A table of band gaps for crystals of three elements

The table below collects the band gaps for 8 crystals of three elements, computed with r2SCAN+D3(BJ)-ATM in the unnamed plane-wave code. One thing to keep in mind is that the structures were relaxed beforehand with a different method, PBE+D3(BJ). One column doesn't come from the calculations at all. The mean atomic mass follows directly from each formula.

```
crystal   structure  band gap (eV)  mean atomic mass (u)
ScB3N4         Imm2           0.00                    17
V2Mo2O11       R-3m           0.93                    31
MgSn3O4          Cm           1.44                    56
TaVS5          Pmm2           0.00                    56
ReMo3S8       P-6m2           0.00                    61
ZrSnSe4       P-3m1           0.43                    88
HfSnSe4       P-3m1           0.59                   102
LaVTe4         P2/m           0.00                   117
```

Averaging the band gap over the 3 crystals that contain tin gives 0.82 eV. Over the others it gives 0.19 eV. Knowing the band gap of one of these crystals wouldn't let us guess its mean atomic mass with any confidence.